**Sheets that contain bismuth compared by electron affinity and ionisation energy**

For 9 sheets that contain bismuth we tabulate the electron affinity and ionisation energy. These are computed results, obtained with PBE using VASP 6.6.1.

| crystal | electron affinity (eV) | ionisation energy (eV) |
|---|---|---|
| ScBiTeSe2 | 5.0 | 5.925 |
| VBiBr6 | 5.7 | 5.815 |
| BiSbSeS2 | 5.2 | 5.782 |
| InBiSe3 | 5.1 | 5.770 |
| BiAsTeSe2 | 4.9 | 5.621 |
| Bi2Te2Se | 4.6 | 5.488 |
| Bi6Te6SeS2 | 4.6 | 5.476 |
| ScInBiSbTe6 | 4.9 | 5.155 |
| BiAsTe2Se | 4.5 | 5.026 |

The highest ionisation energy in the table belongs to ScBiTeSe2, at 5.925 eV, and the lowest to BiAsTe2Se, at 5.026 eV. As a general trend, a crystal with a higher ionisation energy tends to have a larger electron affinity too. Compare ScBiTeSe2 with BiSbSeS2. The ionisation energy is 5.925 eV for ScBiTeSe2 and 5.782 eV for BiSbSeS2, so ScBiTeSe2 has the higher ionisation energy, but its electron affinity is smaller: 5.0 eV against 5.2 eV. Bi2Te2Se also departs from the pattern when set against ScInBiSbTe6: its ionisation energy is higher (5.488 eV against 5.155 eV), yet its electron affinity is smaller (4.6 eV against 4.9 eV). If we separate out the 6 crystals that contain tellurium, their mean ionisation energy comes to 5.449 eV, compared with 5.789 eV for the rest.